This memo covers 11 crystals that contain zirconium. Their band gap and volume per atom come from LDA calculations run in the unnamed plane-wave code and are given in the table that follows.

```
crystal     structure  band gap (eV)  volume per atom (Å³)
SrCaZrTiO6    P-42_1m            2.1                11.978
ZrMoS4          P-6m2            0.0                18.817
Zr2HfWF12        R-3m            0.0                16.424
Cs2ZrI5Br        I4mm            1.5                38.464
ZrHf2GeO8          C2            2.9                10.503
ZrTiSe4         P-4m2            0.0                21.416
ZrRuSiN           R3m            0.0                13.670
ZrTiO4           Cmmm            2.2                11.239
Zr2HfWI12        R-3m            0.0                42.603
ZrHf3O8         P-4m2            4.3                10.674
BaCaZr2O6      P4/mmm            3.2                13.835
```

In most rows, a larger volume per atom is paired with a smaller band gap. Treat this as a tendency, not a rule. A counterexample: Cs2ZrI5Br (volume per atom 38.464 Å³, band gap 1.5 eV) and Zr2HfWF12 (volume per atom 16.424 Å³, band gap 0.0 eV). The volume per atom of Cs2ZrI5Br is larger, yet its band gap is larger. Splitting the table by whether the crystals contain oxygen gives a mean volume per atom of 11.646 Å³ for those 5 crystals and 25.232 Å³ for the rest.